Elastic constant C44, density and formation energy for crystals that contain oxygen: calculated values

The following table holds calculated values of the elastic constant C44, density and formation energy for 9 crystals that contain oxygen. The calculations were done with MACE-MPA-0 in MACE 0.3.16.

```
crystal     structure  C44 (GPa)  density (g/cm³)  formation energy (eV/atom)
ZrSi2GeO8       I-42m        7.8              4.7                     -2.4230
Ca2Zn3O5          R3m        8.4              4.0                     -2.0322
RbLiBi2O6          R3       39.1              6.7                     -1.2128
ScIn3Cd2O8       R-3m       39.5              6.2                     -1.9366
Ca2LaRuO6         R-3       45.0              4.8                     -2.5231
CaTa3Pb2O9     P4/mmm       45.6              9.4                     -2.4704
ScGa2BiO6          R3       51.8              6.9                     -2.1916
Lu2ScAlO6          R3       84.8              7.2                     -3.5366
Lu2Ge2O7        Fd-3m      103.7              8.3                     -2.8161
```

Of all crystals listed, Lu2Ge2O7 has the highest elastic constant C44, at 103.7 GPa, and ZrSi2GeO8 the lowest, at 7.8 GPa. A tendency can be seen for the density to be higher where the elastic constant C44 is higher. This does not hold for Ca2LaRuO6 and RbLiBi2O6. The elastic constant C44 of Ca2LaRuO6 is higher (45.0 GPa against 39.1 GPa), but its density is lower, at 4.8 g/cm³ against 6.7 g/cm³.